**Computed minimum optical phonon frequency and density, crystals that contain nickel**

Entries: 15 crystals that contain nickel. Columns: minimum optical phonon frequency and density, as calculated with LDA in the unnamed code.

```
crystal      structure  min. optical phonon at Γ (cm⁻¹)  density (g/cm³)
NiPt3       Cu3Au type                              126            19.52
NiPt2         fluorite                              130            16.74
ThNi2           P6/mmm                               92            11.30
MnAlNiAu          Pmmm                               77            10.87
Ni3Cu       Cu3Au type                              214             9.74
MnZnNiRh          Pmmm                              100             9.72
CoNiPd2Ge4          Pm                               90             9.20
InNi4Sn2Sb      I4/mmm                             -128             8.76
NiAuSn8           C222                               44             8.75
TiNi5            F-43m                               71             8.63
NiCu2         fluorite                              196             8.20
LiNiCu2         P4/mmm                              179             7.60
NiPdSi2         P2_1/m                              131             7.10
Ti2NiCu         P2_1/m                              120             6.96
Al2NiCu           Cmmm                               74             5.32
```

In this set, the minimum optical phonon frequency does not follow the density in any clear way. Of all entries, Ni3Cu has the highest minimum optical phonon frequency at 214 cm⁻¹, while InNi4Sn2Sb has the lowest at -128 cm⁻¹. InNi4Sn2Sb (density 8.76 g/cm³, minimum optical phonon frequency -128 cm⁻¹) and TiNi5 (density 8.63 g/cm³, minimum optical phonon frequency 71 cm⁻¹) match in density but not in minimum optical phonon frequency. The 5 crystals that contain copper have a mean minimum optical phonon frequency of 157 cm⁻¹. The others average 73 cm⁻¹. Any frequency listed below zero is imaginary, which means this form of the structure is not stable.